## Calculated formation energy, mean nearest-neighbour distance and density of crystals of space group R3m that contain sulfur

The formation energy, mean nearest-neighbour distance and density given here for 9 crystals of space group R3m that contain sulfur are results of PBE calculations run in Quantum ESPRESSO. The mean atomic mass column is derived from the formula, not from the calculations.

| crystal | formation energy (eV/atom) | mean nearest-neighbour distance (Å) | mean atomic mass (u) | density (g/cm³) |
|---|---|---|---|---|
| Hg2Pb3Se2S3 | -0.314 | 2.924 | 127.7 | 8.21 |
| Hg5Te2S3 | -0.118 | 2.640 | 135.4 | 7.33 |
| Cd2Pb3Se2S3 | -0.518 | 2.907 | 110.1 | 7.17 |
| Hg3Pb5Se4S4 | -0.303 | 2.770 | 130.1 | 6.31 |
| ZnHgTeS | -0.296 | 2.569 | 106.4 | 6.30 |
| Zn2Pb3Se2S3 | -0.472 | 2.626 | 100.6 | 6.30 |
| ZnCd2HgSe2S2 | -0.530 | 2.526 | 89.1 | 5.57 |
| Cd5Te4S | -0.460 | 2.777 | 110.5 | 5.35 |
| ZnCd4Te3S2 | -0.504 | 2.654 | 96.2 | 5.22 |

Hg5Te2S3 has the highest formation energy in the set, -0.118 eV/atom, while ZnCd2HgSe2S2 has the lowest formation energy, -0.530 eV/atom. Crystals with a higher formation energy tend to have a higher mean atomic mass. ZnHgTeS has a higher formation energy than Hg2Pb3Se2S3, -0.296 eV/atom against -0.314 eV/atom. Its mean atomic mass is nevertheless lower, 106.4 u against 127.7 u. A similar exception appears for Zn2Pb3Se2S3 relative to Cd2Pb3Se2S3. Its formation energy is higher (-0.472 eV/atom against -0.518 eV/atom), while its mean atomic mass is lower (100.6 u against 110.1 u). Moving one element down its group gives no consistent change in the formation energy: Zn2Pb3Se2S3 -0.472 eV/atom, Cd2Pb3Se2S3 -0.518 eV/atom, Hg2Pb3Se2S3 -0.314 eV/atom.